Formation energy, volume per atom and density of states near the Fermi level for a set of crystals of two elements

For 11 crystals of two elements, the formation energy, volume per atom and density of states near the Fermi level were calculated with PBE, using GPAW 26.7.0, and are given in the following table. The column of mean atomic masses does not derive from the calculations. It follows from the composition given by the formula.

```
crystal,structure,formation energy (eV/atom),volume per atom (Å³),mean atomic mass (u),DOS within 0.2 eV of the Fermi level (states/eV per atom)
In3Sb,Pmm2,0.04,27.662,116.55,0.5
In3Sn2,C2/m,0.03,27.438,116.38,0.5
Ag2Sn3,P-3m1,0.07,25.137,114.37,0.4
ZrZn3,Cu3Au type,-0.26,16.776,71.84,0.7
TaMo2,CdI2 type,-0.10,16.506,124.28,0.5
WMo3,Cmme,0.00,15.864,117.92,0.6
Ta2Co,I4/mcm,-0.26,15.608,140.28,0.9
PtSi,Pnma,-0.64,15.420,111.58,0.2
HfN,zinc blende,-1.40,14.925,96.25,0.3
V4C,Pm-3m,-0.13,12.576,43.16,1.3
AlNi,Pnma,-0.56,12.335,42.84,0.4
```

Of all crystals listed, In3Sb has the largest volume per atom (27.662 Å³) and AlNi the smallest (12.335 Å³). A higher formation energy goes, as a rule, with a larger volume per atom. The tendency does not hold for WMo3 and ZrZn3. With a formation energy of 0.00 eV/atom, WMo3 exceeds ZrZn3 (-0.26 eV/atom), but the volume per atom of WMo3, 15.864 Å³, is smaller than that of ZrZn3, 16.776 Å³. With PBE, the calculated volumes tend to exceed the measured values slightly. The densities are correspondingly somewhat too low.